## C-axis thermal expansion coefficient at 300 K and bulk modulus of crystals of space group P4/nmm from calculation

Calculations with PBEsol in VASP supplied the c-axis thermal expansion coefficient at 300 K and bulk modulus shown here for 10 crystals of space group P4/nmm.

\begin{tabular}{lrr}
\hline
crystal & c-axis thermal expansion coefficient at 300 K (×10⁻⁶/K) & bulk modulus (GPa) \\
\hline
HfSnSe & 7.1 & 108.5 \\
RbLiS & 25.3 & 27.2 \\
KCdP & 21.3 & 33.2 \\
BaHI & 38.4 & 29.4 \\
HfSiO & 6.5 & 190.8 \\
Mg2Ge & 13.3 & 52.8 \\
HfSiS & 8.3 & 149.1 \\
TaSiAs & 6.7 & 174.5 \\
BaClF & 13.9 & 48.3 \\
NaInSi & 24.6 & 35.4 \\
\hline
\end{tabular}

Among all entries, HfSiO shows the highest bulk modulus (190.8 GPa) and RbLiS the lowest (27.2 GPa). Across the table, bulk modulus mostly falls as c-axis thermal expansion coefficient at 300 K increases, so a larger c-axis thermal expansion coefficient at 300 K tends to mean a lower bulk modulus.

BaHI and RbLiS run against this tendency: BaHI has the larger c-axis thermal expansion coefficient at 300 K of the two (38.4 ×10⁻⁶/K against 25.3 ×10⁻⁶/K), yet its bulk modulus is higher (29.4 GPa against 27.2 GPa). Of the entries, 3 contain hafnium. Their mean bulk modulus is 149.5 GPa, against 57.3 GPa for the remainder.